The following table holds 11 sulfur-doped crystals together with their distance to the site's neighbours, change in volume per atom and density of states near the Fermi level, all calculated by me with r2SCAN in VASP.

\begin{tabular}{lrrrrr}
\hline
crystal & crystal structure & defect & mean distance to neighbours (Å) & change in volume (\%) & DOS within 0.4 eV of the Fermi level (states/eV per atom) \\
\hline
InN & rock salt & S-doped, cell of 32 atoms & 2.531 & 4.52 & 0.05 \\
B3AsN2 & P3m1 & S-doped, cell of 24 atoms & 1.976 & -1.32 & 0.11 \\
KB6 & Pm-3m & S-doped, cell of 28 atoms & 1.952 & 2.64 & 0.11 \\
Hf3NbC4 & R-3m & S-doped, cell of 32 atoms & 2.464 & 2.33 & 0.20 \\
Hf2CN & P2/m & S-doped, cell of 24 atoms & 2.460 & 3.84 & 0.24 \\
YSc3B8 & P6/mmm & S-doped, cell of 24 atoms & 1.973 & 1.83 & 0.26 \\
Tl5Te3 & I4/mcm & S-doped, cell of 32 atoms & 3.470 & 0.01 & 0.32 \\
Ta6CN2 & P-31m & S-doped, cell of 27 atoms & 2.328 & 3.12 & 0.33 \\
MoN & P6\_3mc & S-doped, cell of 32 atoms & 2.380 & 2.83 & 0.38 \\
Zr3O & R-3c & S-doped, cell of 32 atoms & 2.447 & 2.59 & 0.56 \\
NiWP & P-62m & S-doped, cell of 27 atoms & 2.234 & 0.04 & 0.57 \\
\hline
\end{tabular}

The density of states near the Fermi level ranges from 0.05 states/eV per atom for S-doped InN up to 0.57 states/eV per atom for S-doped NiWP. No clear tendency links the density of states near the Fermi level to the change in volume per atom among these crystals. Although S-doped KB6 and S-doped Zr3O have nearly equal changes in volume per atom, 2.64 % and 2.59 %, their densities of states near the Fermi level of 0.11 states/eV per atom and 0.56 states/eV per atom are clearly different.